## Crystals of space group Fmm2 that contain palladium: lattice parameter b, minimum optical phonon frequency and maximum zone-centre phonon frequency without LO shift

The table below gives the lattice parameter b, minimum optical phonon frequency and maximum zone-centre phonon frequency without LO shift of 6 crystals of space group Fmm2 that contain palladium. All values were obtained from PET-OMat-S calculations carried out in UPET.

```
crystal    b (Å)  min. optical phonon at Γ (cm⁻¹)  max. phonon at Γ, no LO shift (cm⁻¹)
Al3CdPd2    8.94                            76.53                                312.07
Al3GaPd2    8.55                            68.11                                305.21
Fe3PdB2     7.37                          -163.50                                479.14
FeCoPd2B2   7.33                          -191.48                                440.35
Fe2NiPdB2   7.29                          -167.06                                482.90
Co3PdB2     7.26                           -59.54                                492.90
```

Of the crystals considered, Al3CdPd2 has the largest lattice parameter b, at 8.94 Å, whereas Co3PdB2, at 7.26 Å, has the smallest. Broadly speaking, the maximum zone-centre phonon frequency without LO shift and the lattice parameter b move in opposite directions: where the former is higher, the latter is usually smaller. Al3CdPd2 and Al3GaPd2 depart from this pattern: with 312.07 cm⁻¹ against 305.21 cm⁻¹, Al3CdPd2 has the higher maximum zone-centre phonon frequency without LO shift, yet its lattice parameter b of 8.94 Å is larger than the 8.55 Å found for Al3GaPd2. Of the crystals in the table, 3 contain iron. Their mean lattice parameter b is 7.33 Å, whereas the remaining crystals average 8.25 Å. A negative frequency in this table should be read as an imaginary one, and any such mode indicates that the structure is unstable in the form considered.